I calculated the electron affinity and band gap of 9 films with (11-20) faces that contain tin with HSE06 in VASP 6.6.1, and the results are in the table below. The crystal structures were relaxed beforehand with a different method, r2SCAN.

```
crystal	crystal structure	film	electron affinity (eV)	band gap (eV)
Sn2Pb3Se4S(11-20)	R3m	8.5 Å	3.29	1.5
SnPb2Se3(11-20)	P-3m1	4.3 Å	3.15	1.9
SnPb4Te5(11-20)	R-3m	4.5 Å	3.47	1.6
SrAlSnH(11-20)	P3m1	4.5 Å	3.19	0.8
KSn2AsBr2(11-20)	P-6m2	6.3 Å	4.03	0.6
GeSn4Te4Se(11-20)	R3m	8.7 Å	3.86	1.1
SiSn(11-20)	wurtzite	6.3 Å, H-capped	2.83	2.6
Sn3Te2Se(11-20)	P-3m1	8.7 Å	3.75	1.1
Sn3TeSeS(11-20)	P3m1	4.2 Å	3.44	1.7
```

Crystals with a larger electron affinity mostly have a smaller band gap. SnPb4Te5(11-20) and SrAlSnH(11-20) go against this. The electron affinity of SnPb4Te5(11-20) is larger (3.47 eV against 3.19 eV), but its band gap is larger than that of SrAlSnH(11-20) (1.6 eV against 0.8 eV). KSn2AsBr2(11-20) has the largest electron affinity in the table, 4.03 eV, and SiSn(11-20) the smallest, 2.83 eV. The 4 crystals that contain tellurium have a mean electron affinity of 3.63 eV, the others one of 3.30 eV.